## Comparison of minimum direct gap and density across crystals that contain tellurium

This page collects the minimum direct gap and density of 8 crystals that contain tellurium, as calculated with PBEsol in the unnamed plane-wave code.

| crystal | structure | minimum direct gap (eV) | density (g/cm³) |
|---|---|---|---|
| Ge2TeS | Cm | 0.4 | 5.6 |
| MgHgTe2 | R3m | 0.3 | 5.9 |
| Cd5Te3Se2 | I-4m2 | 0.4 | 5.8 |
| Pb5Te2Se2S | R3m | 0.4 | 8.3 |
| Ti3Cu2P6TeO24 | R3 | 0.6 | 3.5 |
| SrTe | rock salt | 2.3 | 5.0 |
| Mg2Cd3Te5 | I-4m2 | 1.3 | 5.0 |
| Pb7Te2S5 | C2/m | 0.2 | 8.0 |

Crystals with a larger minimum direct gap mostly show a lower density, with some exceptions. One exception is Pb5Te2Se2S against MgHgTe2: Pb5Te2Se2S has the larger minimum direct gap (0.4 eV against 0.3 eV), yet its density is higher, at 8.3 g/cm³ compared with 5.9 g/cm³.